**A table of density, lattice parameter a and formation energy for crystals of space group P-3m1 that contain tellurium**

Here we look at 11 crystals of space group P-3m1 that contain tellurium. Their density, lattice parameter a and formation energy, as listed below, are results of calculations with rev-vdW-DF2, performed in Quantum ESPRESSO 7.5.

| crystal | density (g/cm³) | a (Å) | formation energy (eV/atom) |
|---|---|---|---|
| Sc4GeTe7 | 5.43 | 4.13 | -1.01 |
| ZrPdTe4 | 7.07 | 4.01 | -0.57 |
| HfPdTe4 | 7.92 | 4.00 | -0.52 |
| Pb3Te2Se | 8.06 | 4.53 | -0.46 |
| Sn3Te2Se | 6.23 | 4.43 | -0.38 |
| Mo3Te2Se4 | 7.19 | 3.38 | -0.32 |
| GeBi4Te6S | 7.30 | 4.33 | -0.25 |
| WMoTe4 | 8.53 | 3.55 | -0.12 |
| GeSb4Te4 | 6.34 | 4.32 | -0.09 |
| AlSb2PTe5 | 6.03 | 4.22 | -0.04 |
| GeTeSe | 6.22 | 3.71 | -0.02 |

Of the crystals in the table, GeTeSe has the highest formation energy, -0.02 eV/atom, and Sc4GeTe7 has the lowest, -1.01 eV/atom. Knowing the formation energy of a crystal in this table does not allow a reliable guess at its lattice parameter a.